Using SIESTA at the LDA level, we obtained the minimum direct gap and surface energy of 8 films that contain silicon, as listed below.

```
crystal	crystal structure	film	minimum direct gap (eV)	surface energy (J/m²)
ZnSiO3(100)	C2/m	5.9 Å	3.2	0.96
SiO2(001)	P4_12_12	6.9 Å	3.7	2.38
SnSiO4(100)	P-42_1m	6.7 Å	1.9	1.40
ZnSiN2(11-20)	P3m1	4.6 Å	1.2	1.92
In2SiS(11-20)	R3m	8.5 Å	0.4	0.54
LiZrSiP(100)	P4/nmm	3.5 Å	0.4	1.81
Si3N4(0001)	P6_3/m	5.9 Å	2.3	3.17
HfSiO4(110)	I4_1/amd	7.0 Å	4.3	1.79
```

The surface energy and the minimum direct gap do not appear to be related in any systematic way here.